**Density and band gap of crystals of space group P-62m that contain oxygen**

The density and band gap of 8 crystals of space group P-62m that contain oxygen follow. They were calculated with GPAW 26.7.0, using PBEsol.

\begin{tabular}{lrr}
\hline
crystal & density (g/cm³) & band gap (eV) \\
\hline
NaO & 2.6 & 1.891 \\
LiO & 2.3 & 2.024 \\
ZrO & 7.1 & 0.000 \\
RbO & 4.1 & 2.033 \\
Rb3Ta3B2O12 & 6.3 & 2.625 \\
Ba2H3NO6 & 4.1 & 2.743 \\
K3Ta3B2O12 & 5.5 & 2.675 \\
TiO & 5.2 & 0.000 \\
\hline
\end{tabular}

The highest density belongs to ZrO, at 7.1 g/cm³. The lowest density belongs to LiO, at 2.3 g/cm³. No consistent relation between the density and the band gap appears in this set.